## Computed distance to the site's neighbours, change in volume per atom and maximum gap near the Fermi level for a set of point defects in crystals that contain mercury

The table contains 8 point defects in crystals that contain mercury. For each crystal it shows the distance to the site's neighbours, change in volume per atom and maximum gap near the Fermi level, calculated with r2SCAN+D3(BJ) in the unnamed code.

| crystal | crystal structure | defect | mean distance to neighbours (Å) | change in volume (%) | max. gap near the Fermi level (eV) |
|---|---|---|---|---|---|
| BeCdHgSe3 | P3m1 | Li-doped, cell of 24 atoms | 2.57 | 2.973 | 0.77 |
| ZnHgS2 | P6_3mc | In-doped, cell of 32 atoms | 2.49 | 0.997 | 0.66 |
| CdHgTeS | P-4m2 | As-doped, cell of 32 atoms | 2.57 | 0.217 | 0.21 |
| Zn5HgSeS5 | P3m1 | P-doped, cell of 48 atoms | 2.30 | -0.015 | 1.43 |
| MgHg3Te4 | I-42m | Cd-doped, cell of 32 atoms | 2.82 | -0.040 | 0.51 |
| Hg3Bi2S2Cl8 | C2/m | 25% Pb | 2.83 | -0.266 | 3.04 |
| GaCuHg2S4 | I-4 | 10% Ag | 2.53 | -0.599 | 0.40 |
| HgO | Pnma | Cu-doped, cell of 32 atoms | 1.89 | -2.743 | 1.02 |

The largest maximum gap near the Fermi level in the table belongs to Hg3Bi2S2Cl8 with 25% Pb (3.04 eV), and the smallest to As-doped CdHgTeS (0.21 eV). In this table, the maximum gap near the Fermi level and the change in volume per atom show no clear relation.